Table of effective electron mass and density for crystals that contain oxygen

The table lists the effective electron mass and density of 9 crystals that contain oxygen. All values were calculated with BLYP+D3 in SIESTA.

```
crystal,electron mass (mₑ),density (g/cm³)
Si2GeO6 (C2),0.559,3.3
SiGeSnO6 (P1),0.462,4.1
Rb2K2Br2O (I4/mmm),0.371,2.8
Mg3ZnS2O2 (Cmmm),0.317,3.4
Mg3ZnO4 (Cmmm),0.308,4.4
Al2GaInO6 (R3),0.276,5.4
Mg3ZnSO3 (Amm2),0.259,3.8
CaZn2CdO4 (Amm2),0.225,4.7
MgZn3O4 (Pmm2),0.215,4.7
```

Where the effective electron mass was larger, the density was mostly lower. An example that did not follow was SiGeSnO6 against Mg3ZnS2O2. The effective electron mass was 0.462 mₑ for SiGeSnO6 and 0.317 mₑ for Mg3ZnS2O2, yet the density of SiGeSnO6 (4.1 g/cm³) was higher than that of Mg3ZnS2O2 (3.4 g/cm³). The density ranged from 2.8 g/cm³ for Rb2K2Br2O to 5.4 g/cm³ for Al2GaInO6.